Below you will find formation energy and longitudinal speed of sound of 7 crystals that contain selenium. The numbers come from PET-MAD-S 1.6 calculations run in UPET.

```json
[
  {"crystal": "AlGaSe3 (C2/m)", "formation energy (eV/atom)": -0.7824, "longitudinal speed of sound (km/s)": 4.7},
  {"crystal": "Zr4SeS7 (R3m)", "formation energy (eV/atom)": -1.7930, "longitudinal speed of sound (km/s)": 4.6},
  {"crystal": "Zn3Be2Te3SeS (Pm)", "formation energy (eV/atom)": -0.6527, "longitudinal speed of sound (km/s)": 4.3},
  {"crystal": "Mg3Zn6Cd3Se11S (P31m)", "formation energy (eV/atom)": -0.9762, "longitudinal speed of sound (km/s)": 4.1},
  {"crystal": "Ir3TeSe5 (Cm)", "formation energy (eV/atom)": -0.3826, "longitudinal speed of sound (km/s)": 4.0},
  {"crystal": "Pd4Sb4TeSe3 (R3)", "formation energy (eV/atom)": -0.4132, "longitudinal speed of sound (km/s)": 3.9},
  {"crystal": "Cd7Te5SeS (Cm)", "formation energy (eV/atom)": -0.6258, "longitudinal speed of sound (km/s)": 3.2}
]
```

Sorting by longitudinal speed of sound mostly sorts by formation energy in reverse: crystals with a higher longitudinal speed of sound generally show a lower formation energy. Compare Ir3TeSe5 with Cd7Te5SeS: Ir3TeSe5 has the higher longitudinal speed of sound, 4.0 km/s against 3.2 km/s, and still its formation energy is higher, -0.3826 eV/atom against -0.6258 eV/atom. The highest formation energy in the table belongs to Ir3TeSe5, at -0.3826 eV/atom, and the lowest to Zr4SeS7, at -1.7930 eV/atom. Averaged over the 4 crystals that contain tellurium, the formation energy is -0.5186 eV/atom. The others average -1.1839 eV/atom.